## Mean nearest-neighbour distance, ionisation energy and electron affinity of films with (10-10) faces

Using SIESTA, the mean nearest-neighbour distance, ionisation energy and electron affinity were calculated at the PBE level for 6 films with (10-10) faces, and the values are summarised in the following table.

| crystal | crystal structure | film | mean nearest-neighbour distance (Å) | ionisation energy (eV) | electron affinity (eV) |
|---|---|---|---|---|---|
| GaN(10-10) | wurtzite | 11.0 Å | 1.9203 | 5.6 | 4.16 |
| AlP(10-10) | wurtzite | 10.1 Å | 2.3486 | 5.5 | 3.69 |
| NaS(10-10) | P-62m | 4.4 Å | 2.4480 | 3.3 | 2.18 |
| ZnSe(10-10) | – | 14 Å, Se at the surface | 2.4509 | 5.7 | 4.01 |
| CdS(10-10) | wurtzite | 7.2 Å | 2.4966 | 5.9 | 4.13 |
| MgTe(10-10) | wurtzite | 15.8 Å | 2.7969 | 5.8 | 3.37 |

Broadly speaking, the mean nearest-neighbour distance follows the ionisation energy: where one is higher, the other is usually larger. The comparison of GaN(10-10) with NaS(10-10) runs counter to this trend. Although GaN(10-10) has the higher ionisation energy of the two (5.6 eV against 3.3 eV), its mean nearest-neighbour distance is smaller (1.9203 Å against 2.4480 Å).

With ionisation energies of 5.6 eV and 5.5 eV, GaN(10-10) and AlP(10-10) are nearly matched, but the mean nearest-neighbour distance of GaN(10-10) is 1.9203 Å and that of AlP(10-10) is 2.3486 Å. Values of the mean nearest-neighbour distance range from 1.9203 Å for GaN(10-10) to 2.7969 Å for MgTe(10-10).